### On the densities of states near the Fermi level of crystals that contain tungsten

Here we turn to 20 crystals that contain tungsten. Their densities of states near the Fermi level, as listed in the table, come from calculations with LAK performed in VASP. Relaxation of the crystal structures had been carried out with PBEsol before the present calculations. The mean atomic mass is not a calculated result. It follows directly from the chemical formula.

| crystal | DOS within 0.2 eV of the Fermi level (states/eV per atom) | mean atomic mass (u) |
|---|---|---|
| TaW3Si3Ge (Pmm2) | 0.52 | 111 |
| TiWPS (P-6m2) | 0.59 | 74 |
| TaW2 (Fmmm) | 0.46 | 183 |
| ZrHf2WSi4 (Pmm2) | 0.44 | 93 |
| TiWSi2Ge2 (C2) | 0.33 | 72 |
| HfNi2W (Pmmm) | 0.91 | 120 |
| TaW2N3 (P-6m2) | 0.40 | 98 |
| Ta2ReW3 (Cmm2) | 0.45 | 183 |
| VW2N3 (P-6) | 0.61 | 77 |
| Cs2WI3Br3 (R3m) | 1.18 | 119 |
| WSi2 (fluorite) | 0.69 | 80 |
| WSiO4 (F-43m) | 0.94 | 46 |
| Ta2Nb2WSi5 (R-3m) | 0.55 | 87 |
| WMoO5 (I4mm) | 0.41 | 51 |
| Ta2WSi6 (C222) | 0.25 | 79 |
| WB (Cmcm) | 0.35 | 97 |
| ScHfW2Mo2 (Imm2) | 0.64 | 131 |
| NbAlWC (P-3m1) | 0.36 | 79 |
| Ti2VW2N5 (I4mm) | 0.43 | 58 |
| TiW4 (R-3m) | 0.45 | 157 |

In this set, knowing the mean atomic mass of a crystal says little about its density of states near the Fermi level.